The table holds 12 crystals of space group P3m1 that contain antimony. It lists their lattice parameter a and Debye temperature. The unnamed code was used to compute these with r2SCAN.

```
crystal       a (Å)  elastic Debye temperature (K)
InAlSb2      4.4995                          241.0
In6Sb3As2P   4.4549                          224.3
AlGa3In2Sb6  4.4436                          241.2
AlIn3Sb3N    4.2934                          178.8
K2GeSnSb2    4.2926                          201.2
AgPdSnSb     4.2579                          196.3
Ga2InSbAs2   4.2273                          276.4
Al2InSbAs2   4.2094                          299.8
GaIn5SbP5    4.1851                          282.2
Al3Ga3SbAs5  4.0676                          354.8
Ga6SbAs5     4.0644                          327.3
AlB2SbP2     3.6037                          588.2
```

Crystals with a larger lattice parameter a mostly have a lower Debye temperature. This is a tendency, not a strict rule. InAlSb2 and AlIn3Sb3N go against this tendency. InAlSb2 has the larger lattice parameter a, 4.4995 Å against 4.2934 Å. Yet its Debye temperature is higher, 241.0 K against 178.8 K. Consider the 7 crystals that contain indium. On average their lattice parameter a is 4.3305 Å. The other crystals average 4.0572 Å. InAlSb2 has the largest lattice parameter a in the table, at 4.4995 Å. AlB2SbP2 has the smallest, at 3.6037 Å.